Calculated band gap, ionisation energy and electron affinity of films with (10-10) faces

The table lists band gap, ionisation energy and electron affinity for 10 films with (10-10) faces. All values were calculated with PBE in the unnamed code.

```
crystal         crystal structure             film  band gap (eV)  ionisation energy (eV)  electron affinity (eV)
SiGe(10-10)                  R-3m  6.9 Å, H-capped            1.4                     4.8                   3.403
ZnO(10-10)               wurtzite            8.5 Å            1.0                     5.8                   4.746
GeC(10-10)               wurtzite  8.4 Å, H-capped            2.7                     4.5                   1.759
GaAs(10-10)              wurtzite           17.5 Å            0.6                     4.8                   4.252
Ge(10-10)                     R-3  3.6 Å, H-capped            2.1                     5.3                   3.238
Cs2BrCl(10-10)               R-3m            7.4 Å            3.6                     5.0                   1.415
InN(10-10)               wurtzite           15.5 Å            0.2                     5.1                   4.972
CdTe(10-10)              wurtzite           12.1 Å            1.2                     5.3                   4.107
GaP(10-10)               wurtzite           13.5 Å            1.4                     5.2                   3.861
Al6As5P(10-10)               P31m           12.0 Å            1.6                     5.4                   3.840
```

The band gap and the electron affinity tend to run opposite. A larger band gap usually comes with a smaller electron affinity. Compare ZnO(10-10) and GaAs(10-10). The band gap is larger for ZnO(10-10) (1.0 eV) than for GaAs(10-10) (0.6 eV). The electron affinity is larger for ZnO(10-10) (4.746 eV) than for GaAs(10-10) (4.252 eV).